Band gap and volume per atom for a set of crystals that contain fluorine

This table gives the band gap and volume per atom of 9 crystals that contain fluorine, as obtained from PBE calculations carried out in VASP. The mean atomic mass in the table is not a result of the calculations. It follows directly from the chemical formula.

| crystal | structure | mean atomic mass (u) | band gap (eV) | volume per atom (Å³) |
|---|---|---|---|---|
| KF | Amm2 | 29.05 | 5.64 | 19.82 |
| PbF2 | I4/mmm | 81.73 | 3.18 | 15.33 |
| Na3SF | R-3c | 24.01 | 2.43 | 17.96 |
| Ba2SnF6 | Fm-3m | 56.37 | 2.29 | 18.37 |
| WCl4F2 | P-1 | 51.95 | 1.82 | 28.57 |
| Si2F | R-3m | 25.06 | 0.00 | 12.82 |
| TiSeF2 | P4/mmm | 41.21 | 0.00 | 19.00 |
| CaMg2F | P6_3/mmc | 26.92 | 0.00 | 22.34 |
| CdF3 | Im-3m | 42.35 | 0.00 | 12.99 |

The band gap does not follow the mean atomic mass in any obvious way here.

Calculated with PBE, band gaps usually come out smaller than in measurement.